Computed band gap and mean nearest-neighbour distance for a set of films with (11-20) faces that contain mercury

Each row gives the calculated band gap and mean nearest-neighbour distance for one of 9 films with (11-20) faces that contain mercury. The calculations used PBE, run in the unnamed code.

```
crystal              crystal structure    film  band gap (eV)  mean nearest-neighbour distance (Å)
Cd3Hg2SeS4(11-20)                  R3m   4.2 Å          1.642                                2.496
CdHgTeS(11-20)                     R3m   4.5 Å          1.534                                2.572
Zn2Hg3Te3Se2(11-20)                R3m   4.5 Å          1.530                                2.595
ZnHgO2(11-20)                     P3m1   5.1 Å          1.461                                1.921
MgHgTeSe(11-20)                    R3m  11.2 Å          1.124                                2.669
CdHgS2(11-20)                      R3m  10.5 Å          0.966                                2.526
Hg5Te3Se2(11-20)                   R3m   6.9 Å          0.673                                2.728
Cd2Hg2Te3Se(11-20)                 R3m  11.6 Å          0.607                                2.762
NaHg2(11-20)                    P6/mmm  10.3 Å          0.000                                3.140
```

The mean nearest-neighbour distance and the band gap broadly move in opposite directions across the table. Compare CdHgTeS(11-20) and ZnHgO2(11-20). The mean nearest-neighbour distance is larger for CdHgTeS(11-20) (2.572 Å) than for ZnHgO2(11-20) (1.921 Å), while the band gap is larger for CdHgTeS(11-20) (1.534 eV) than for ZnHgO2(11-20) (1.461 eV). Cd3Hg2SeS4(11-20) shows the largest band gap of the set, 1.642 eV, and NaHg2(11-20) the smallest, 0.000 eV.